# Reading a table of films that contain phosphorus: minimum direct gap, mean nearest-neighbour distance and ionisation energy

For this exercise we take 8 films that contain phosphorus and tabulate their minimum direct gap, mean nearest-neighbour distance and ionisation energy. Every value was calculated with PBEsol, using the unnamed code.

| crystal | crystal structure | film | minimum direct gap (eV) | mean nearest-neighbour distance (Å) | ionisation energy (eV) |
|---|---|---|---|---|---|
| HgP4(010) | P2_1/c | 13.0 Å | 0.467 | 2.2633 | 4.88 |
| LaZnPO(101) | P4/nmm | 10.9 Å | 0.958 | 2.3361 | 2.87 |
| Al2GaP3(11-20) | P3m1 | 5.8 Å | 0.510 | 2.3389 | 5.60 |
| Al3In3SbAs3P2(10-10) | P31m | 18.6 Å | 0.983 | 2.4654 | 4.94 |
| AlIn4Sb2P3(11-20) | R3m | 8.6 Å | 1.045 | 2.5328 | 5.00 |
| InP(110) | zinc blende | 22.8 Å | 0.864 | 2.5340 | 5.17 |
| BaAgP(11-20) | P6_3/mmc | 4.4 Å | 0.861 | 2.6684 | 3.26 |
| Cs4CdAsP(11-20) | R3m | 15.5 Å | 0.569 | 3.0385 | 2.45 |

The mean nearest-neighbour distance does not follow the minimum direct gap in any obvious way here. Taking the 3 crystals that contain indium on their own, we find a mean minimum direct gap of 0.964 eV. For the remainder the mean is 0.673 eV. The minimum direct gap is largest for AlIn4Sb2P3(11-20) (1.045 eV) and smallest for HgP4(010) (0.467 eV).